# Computed volume per atom, maximum atomic spin moment and band gap for a set of crystals that contain oxygen

Here the calculated volume per atom, maximum atomic spin moment and band gap are shown for 17 crystals that contain oxygen. The values come from PBEsol calculations carried out in VASP.

```
crystal	volume per atom (Å³)	max. spin moment of an atom (μB)	band gap (eV)
CaCoO2 (P4/mmm)	11.14	1.52	0.000
HfTiTa2O8 (I4/mmm)	10.06	0.88	0.000
Mn4AgO8 (R-3m)	12.12	2.61	0.000
NdIO (P4/nmm)	24.33	2.87	0.000
Ba2MnCoO6 (P4/mmm)	11.69	2.40	0.000
Li2Mn3CuO8 (R3m)	9.53	2.64	0.000
Eu3SO2 (P-3m1)	17.68	6.56	0.000
LaNiO3 (R-3c)	10.95	0.19	0.000
MnPtO3 (R3c)	10.87	3.83	0.000
HfTi2NbO8 (C2/m)	11.21	0.22	0.000
Ba2TaRuO6 (Fm-3m)	13.15	0.74	0.000
NbV2WO8 (Cmm2)	10.55	1.42	0.000
TiHClO (Pmm2)	12.02	0.78	0.000
Sc2MnFeO6 (R-3)	10.50	3.53	0.000
Na2FeO3 (Cmc2_1)	13.98	2.60	0.207
PrSc3B4O12 (R32)	10.96	1.90	0.223
VSn3O8 (Immm)	11.61	0.96	0.316
```

In this table, the band gap and the volume per atom show no clear relation to each other. Looking at the volume per atom column, NdIO comes out on top with 24.33 Å³ and Li2Mn3CuO8 at the bottom with 9.53 Å³.